The table lists the electron affinity, ionisation energy and band gap of 9 films that contain selenium. All values were calculated with HSE06@PBE in GPAW 26.7.0. Structural relaxation was done separately, using PBEsol.

| crystal | crystal structure | film | electron affinity (eV) | ionisation energy (eV) | band gap (eV) |
|---|---|---|---|---|---|
| TeSe5(100) | C2 | 21.1 Å | 4.8 | 5.74 | 0.90 |
| GeSe2(110) | I-42d | 12.2 Å | 4.3 | 6.69 | 2.35 |
| CdPbSe2(11-20) | R-3m | 6.2 Å | 4.2 | 4.97 | 0.80 |
| Cd2TeSe(11-20) | P3m1 | 13.3 Å | 4.0 | 5.83 | 1.81 |
| PbSe(110) | rock salt | 17.5 Å | 3.8 | 4.96 | 1.12 |
| ZnCdSeS(11-20) | R3m | 10.0 Å | 3.8 | 6.31 | 2.49 |
| Zn2CdSeS2(100) | Imm2 | 7.9 Å | 3.6 | 6.54 | 2.90 |
| SrSe(110) | rock salt | 15.4 Å | 2.0 | 4.71 | 2.75 |
| K4TeSe(11-20) | R-3m | 11.1 Å | 1.8 | 4.28 | 2.51 |

Of all crystals listed, Zn2CdSeS2(100) has the largest band gap (2.90 eV). CdPbSe2(11-20) has the smallest band gap (0.80 eV). Electron affinity and band gap tend to move in opposite directions. Where the electron affinity is larger, the band gap is usually smaller. The trend does not hold for GeSe2(110) and PbSe(110). GeSe2(110) has a larger electron affinity than PbSe(110) (4.3 eV and 3.8 eV). Its band gap of 2.35 eV is still larger than the 1.12 eV of PbSe(110). Another exception is found for Zn2CdSeS2(100) and K4TeSe(11-20). The electron affinity of Zn2CdSeS2(100) is larger, at 3.6 eV compared with 1.8 eV for K4TeSe(11-20). Yet the band gap of Zn2CdSeS2(100) is larger, at 2.90 eV compared with 2.51 eV.